To get a feel for how such data can be read, we start from a table of 14 point defects in crystals that contain manganese. Their density of states near the Fermi level and maximum atomic spin moment were calculated with PBEsol in Quantum ESPRESSO.

```
crystal     crystal structure                                           defect  DOS within 0.4 eV of the Fermi level (states/eV per atom)  max. spin moment of an atom (μB)
TaNbMn4                 F-43m                     Nb vacancy, cell of 23 atoms                                                       1.38                               0.0
Mn2AlB2                  Cmmm                                           25% Mo                                                       0.59                               0.5
MnAlGe                 P4/nmm                     Ge vacancy, cell of 23 atoms                                                       0.49                               2.0
MnB2                   P6/mmm                       Fe-doped, cell of 24 atoms                                                       0.33                               2.1
Mn6AlCuC2              P4/mmm                       Ti-doped, cell of 40 atoms                                                       0.86                               2.4
SrMn2As2                P-3m1                       Ge-doped, cell of 30 atoms                                                       0.81                               2.5
MnAlNi2               Heusler                                           25% Cr                                                       0.78                               3.1
MnCuAs                 P4/nmm                       Mg-doped, cell of 24 atoms                                                       0.44                               3.2
Mn2Cu2SbAs               P4mm              As-on-Sb antisite, cell of 24 atoms                                                       0.43                               3.3
Li2MnFeO4                Pmm2                                           25% Mg                                                       0.39                               3.5
Mn2NiAuSb2                R3m              Sb-on-Au antisite, cell of 24 atoms                                                       0.47                               3.7
Mn2NiPdSb2                R3m  12.5% V, +2% biaxial strain in the (0001) plane                                                       0.35                               3.7
MnPt                   P4/mmm                       Zn-doped, cell of 32 atoms                                                       0.66                               3.7
MnFePt6                P4/mmm                                         4.17% Ag                                                       0.83                               3.8
```

Knowing the maximum atomic spin moment of a crystal in this table does not tell us much about its density of states near the Fermi level, since the two show no clear relation here.